**Volume per atom and minimum optical phonon frequency for crystals of space group P4mm that contain sulfur**

For 9 crystals of space group P4mm that contain sulfur, MACE 0.3.16 calculations at the MACE-MPA-0 level give the volume per atom and minimum optical phonon frequency shown below. The mean atomic mass is not a calculated result. It follows from the formula.

| crystal | mean atomic mass (u) | volume per atom (Å³) | min. optical phonon at Γ (cm⁻¹) |
|---|---|---|---|
| Hf2Si2SeS | 87 | 17.3 | 92.3 |
| RhBiSO2 | 75 | 16.5 | 35.4 |
| Ta3SbS10 | 70 | 38.7 | -103.1 |
| Ta3NbS10 | 68 | 34.8 | -94.4 |
| CoBiSO2 | 66 | 16.0 | 89.2 |
| FeBiSO2 | 66 | 16.8 | 106.5 |
| LiSnS3 | 44 | 24.1 | -90.1 |
| Mg2ZnCdS4 | 44 | 18.4 | -64.8 |
| KNbSO2 | 39 | 19.5 | 84.2 |

A higher minimum optical phonon frequency tends to go with a smaller volume per atom. Hf2Si2SeS and RhBiSO2 break the pattern. The minimum optical phonon frequency of Hf2Si2SeS is higher (92.3 cm⁻¹ against 35.4 cm⁻¹), but its volume per atom is larger (17.3 Å³ against 16.5 Å³). For the 4 crystals that contain oxygen, the mean minimum optical phonon frequency comes to 78.8 cm⁻¹. The remaining crystals give -52.0 cm⁻¹. Minimum optical phonon frequency ranges from -103.1 cm⁻¹ for Ta3SbS10 to 106.5 cm⁻¹ for FeBiSO2. In this table, a frequency below zero marks an imaginary mode and thus a structure that is not stable in this form.